Using GPAW with SCAN, I obtained the effective hole mass and band gap of 11 crystals with the half-Heusler structure, listed in the table below.

```
crystal  hole mass (mₑ)  band gap (eV)
TiNiSi              1.0            0.9
VFeBi               1.0            0.7
VFeP                1.0            0.7
TiNiGe              0.8            0.8
HfNiSi              0.7            0.9
TiCoBi              0.6            1.1
ZrSO                0.6            1.6
HfNiGe              0.5            0.7
ZrPtGe              0.4            1.5
LiZnP               0.2            1.6
LiZnAs              0.2            1.1
```

As a rule, though with some exceptions, I find a smaller band gap for crystals whose effective hole mass is larger. The tendency does not hold for TiNiSi and HfNiGe. The effective hole mass of TiNiSi is larger (1.0 mₑ, against 0.5 mₑ for HfNiGe). Its band gap is larger (0.9 eV, against 0.7 eV). I also find the tendency broken for ZrSO and LiZnAs. Here ZrSO has an effective hole mass of 0.6 mₑ and LiZnAs one of 0.2 mₑ, so the effective hole mass of ZrSO is larger, but the band gap of ZrSO is larger, at 1.6 eV against 1.1 eV.